Calculations with r2SCAN in VASP 6.6.1 gave the formation energy and mean nearest-neighbour distance of 11 crystals of space group C2/m, which are collected in the table below.

```
crystal        formation energy (eV/atom)  mean nearest-neighbour distance (Å)
ZrTi2VC4                          −0.8605                                2.149
GeSn4PbTe6                        −0.2491                                3.112
La2Sc8AlInN12                     −1.6989                                2.181
Sr2TaInO6                         −3.0025                                2.109
In2O3                             −1.7902                                2.090
MgHf4Pt                           −0.3666                                2.914
Ti3NbO8                           −3.2306                                1.975
Sc6AlInN8                         −1.7698                                2.181
ZrHfW2C4                          −0.5564                                2.218
Zr7HfC8                           −1.0843                                2.345
HfTi5W2C8                         −0.8041                                2.171
```

On the whole, where the formation energy was higher, the mean nearest-neighbour distance was larger too. This tendency did not hold for ZrTi2VC4 and Sc6AlInN8. Although ZrTi2VC4 had the higher formation energy (−0.8605 eV/atom against −1.7698 eV/atom), its mean nearest-neighbour distance of 2.149 Å was smaller than the 2.181 Å of Sc6AlInN8.